This table collects the calculated density and effective hole mass of 14 crystals of space group P2_1. All values come from PBE calculations carried out in GPAW 26.7.0.

| crystal | density (g/cm³) | hole mass (mₑ) |
|---|---|---|
| Hf2S3O | 6.782 | 0.549 |
| Ba2Al4AsP3 | 3.638 | 0.628 |
| CoAsP | 6.304 | 0.631 |
| ZnTl2I3Cl | 5.059 | 1.012 |
| NaBiP2Se6 | 4.753 | 1.299 |
| SiGeS4 | 2.491 | 1.611 |
| LiAgGeS3 | 3.578 | 1.661 |
| Cs2GaBSe6 | 4.091 | 1.665 |
| YTaO4 | 7.620 | 1.882 |
| YNbO4 | 5.584 | 2.009 |
| AgBiP2Se6 | 4.812 | 2.368 |
| ZnTl2Br4 | 5.167 | 2.418 |
| SiCO4 | 2.610 | 2.657 |
| BaSnF4 | 4.652 | 3.104 |

No clear pattern links the effective hole mass to the density in these data. Although their effective hole masses are almost equal, at 0.628 mₑ and 0.631 mₑ, Ba2Al4AsP3 and CoAsP differ clearly in density: 3.638 g/cm³ against 6.304 g/cm³. The values of density span the interval between SiGeS4, with 2.491 g/cm³, and YTaO4, with 7.620 g/cm³.